The data set covers 12 crystals that contain tungsten. For each crystal it gives product of resistivity and mean free path, c-axis Drude plasma energy, volume per atom and density, calculated with PBE using VASP.

```
crystal           resistivity × mean free path (×10⁻¹⁶ Ω m²)  c-axis Drude plasma energy (eV)  volume per atom (Å³)  density (g/cm³)
WSi2 (I4/mmm)                                           49.1                            2.959                  13.7              9.7
NbCr2WN2 (P4mm)                                         12.9                            2.218                  11.0             10.3
TaWSi2Ge2 (P4mm)                                        21.8                            2.285                  15.1             10.4
TiCuRuW (P4mm)                                          17.0                            2.368                  14.6             11.3
HfNbWC3 (P3m1)                                          13.1                            4.805                  11.3             12.0
HfWMoC2 (R3m)                                            9.4                            4.686                  12.8             12.6
VW (P4/mmm)                                              7.0                            5.931                  14.8             13.1
VW (P4/nmm)                                              6.1                            7.142                  14.8             13.2
TaWMo (I4mm)                                             9.7                            6.271                  16.5             15.4
AgW2 (CdI2 type)                                         8.9                            5.923                  16.5             16.0
W2Mo (I4/mmm)                                            7.8                            7.529                  16.0             16.0
W4Mo (I4/mmm)                                            8.2                            7.228                  16.1             17.2
```

The c-axis Drude plasma energy ranges from 2.218 eV for NbCr2WN2 to 7.529 eV for W2Mo. The densities mostly follow the c-axis Drude plasma energies. A crystal with a higher c-axis Drude plasma energy usually has a higher density. VW (P4/nmm) and AgW2 are one exception to this. The c-axis Drude plasma energy of VW (P4/nmm) is higher (7.142 eV against 5.923 eV). Its density is lower (13.2 g/cm³ against 16.0 g/cm³). Compare VW (P4/nmm) with W4Mo. Their c-axis Drude plasma energies nearly match, at 7.142 eV and 7.228 eV. Their densities do not, at 13.2 g/cm³ and 17.2 g/cm³. The 4 crystals that contain molybdenum have a mean c-axis Drude plasma energy of 6.428 eV. The others have a mean of 4.204 eV.